Calculations with r2SCAN+rVV10, carried out in the unnamed code, yielded the minimum direct gaps of the 12 crystals that contain aluminium shown in the table. The mean atomic mass follows from the composition and is therefore not a calculated result.

\begin{tabular}{lrrr}
\hline
crystal & structure & minimum direct gap (eV) & mean atomic mass (u) \\
\hline
Zn2AlInO5 & P6\_3/mmc & 2.11 & 39.17 \\
Y3AlN4 & R-3m & 1.57 & 43.72 \\
Sc3AlN4 & R-3m & 1.89 & 27.23 \\
ScAlN2 & P-6m2 & 2.30 & 24.99 \\
Al2O3 & R-3c & 7.15 & 20.39 \\
ScAlN2 & Pna2\_1 & 3.40 & 24.99 \\
AlBr3 & C2/m & 4.25 & 66.67 \\
AlSiTe3 & P-31m & 1.57 & 87.57 \\
Cs3AlF6 & Fm-3m & 7.47 & 53.97 \\
Al2O3 & R-3 & 6.92 & 20.39 \\
AlB5P2N4 & P3m1 & 0.65 & 16.58 \\
Al11InO17 & P6\_3/mmc & 4.01 & 23.57 \\
\hline
\end{tabular}

With 7.47 eV, the minimum direct gap of Cs3AlF6 is the largest in the table. That of AlB5P2N4, 0.65 eV, is the smallest. Within this set, the mean atomic mass gives no clear indication of the minimum direct gap. The 5 crystals that contain nitrogen have a mean minimum direct gap of 1.96 eV, against 4.78 eV for the remaining ones.